### The density of states near the Fermi level, formation energy and mean nearest-neighbour distance of crystals that contain platinum

Using VASP 6.6.1 and PBEsol, I worked out the density of states near the Fermi level, formation energy and mean nearest-neighbour distance of 13 crystals that contain platinum. The results are gathered in the table.

```
crystal      structure  DOS within 0.2 eV of the Fermi level (states/eV per atom)  formation energy (eV/atom)  mean nearest-neighbour distance (Å)
ZrPtSi2         Pmn2_1                                                        0.3                       −0.80                               2.5725
PdPt3             Pmmm                                                        1.8                       −0.02                               2.7556
TiPtSiP         P4/nmm                                                        0.5                       −0.59                               2.5738
Ag3PtSn4          P2/m                                                        0.4                       −0.16                               2.7556
CuPtW2            Pmm2                                                        0.5                        0.03                               2.6759
VPt2Te2Se4        C2/m                                                        0.6                       −0.37                               2.5442
HgPt3       Cu3Au type                                                        1.0                        0.04                               2.8337
LiMgPt4            P-6                                                        0.5                       −0.51                               2.7178
CuPtO2            R-3m                                                        0.8                       −0.53                               1.9464
MnNi4Pd2Pt        P4mm                                                        1.5                       −0.04                               2.5198
Al4Ni3Pt        P4/mmm                                                        0.4                       −0.74                               2.5065
Al4CoNi2Pt      P4/mmm                                                        0.5                       −0.72                               2.4955
FeNiPdPt        P4/mmm                                                        0.9                       −0.09                               2.5729
```

I see a general tendency for the density of states near the Fermi level to be higher when the formation energy is higher. It is a tendency, not a law. The tendency does not hold for CuPtW2 compared with CuPtO2. Although the formation energy of CuPtW2 is higher (0.03 eV/atom against −0.53 eV/atom), its density of states near the Fermi level, 0.5 states/eV per atom, is lower than the 0.8 states/eV per atom of CuPtO2.